Crystals that contain antimony: volume per atom and density of states near the Fermi level

This data set lists the volume per atom and density of states near the Fermi level of 10 crystals that contain antimony. All values were calculated with PBEsol in Quantum ESPRESSO.

```json
[
  {"crystal": "AlGa2SbN4", "structure": "P-42m", "volume per atom (Å³)": 12.804, "DOS within 0.2 eV of the Fermi level (states/eV per atom)": 0.27},
  {"crystal": "Li2PdSb", "structure": "F-43m", "volume per atom (Å³)": 15.581, "DOS within 0.2 eV of the Fermi level (states/eV per atom)": 0.31},
  {"crystal": "NbCoSb", "structure": "half-Heusler", "volume per atom (Å³)": 17.125, "DOS within 0.2 eV of the Fermi level (states/eV per atom)": 1.52},
  {"crystal": "GaBSbP", "structure": "Pmm2", "volume per atom (Å³)": 18.562, "DOS within 0.2 eV of the Fermi level (states/eV per atom)": 0.30},
  {"crystal": "AlIn2SbN2", "structure": "Imm2", "volume per atom (Å³)": 18.819, "DOS within 0.2 eV of the Fermi level (states/eV per atom)": 0.25},
  {"crystal": "AlSb2P2N", "structure": "P3m1", "volume per atom (Å³)": 20.904, "DOS within 0.2 eV of the Fermi level (states/eV per atom)": 0.28},
  {"crystal": "AlInSbN", "structure": "P3m1", "volume per atom (Å³)": 21.319, "DOS within 0.2 eV of the Fermi level (states/eV per atom)": 0.23},
  {"crystal": "In2SbP", "structure": "R-3m", "volume per atom (Å³)": 23.751, "DOS within 0.2 eV of the Fermi level (states/eV per atom)": 0.47},
  {"crystal": "BaHfSb2", "structure": "I4/mmm", "volume per atom (Å³)": 30.704, "DOS within 0.2 eV of the Fermi level (states/eV per atom)": 0.83},
  {"crystal": "NaSb", "structure": "P6_3/mmc", "volume per atom (Å³)": 35.602, "DOS within 0.2 eV of the Fermi level (states/eV per atom)": 0.70}
]
```

Across these entries, density of states near the Fermi level does not follow volume per atom in any obvious way. Across the set, volume per atom ranges from 12.804 Å³ for AlGa2SbN4 to 35.602 Å³ for NaSb.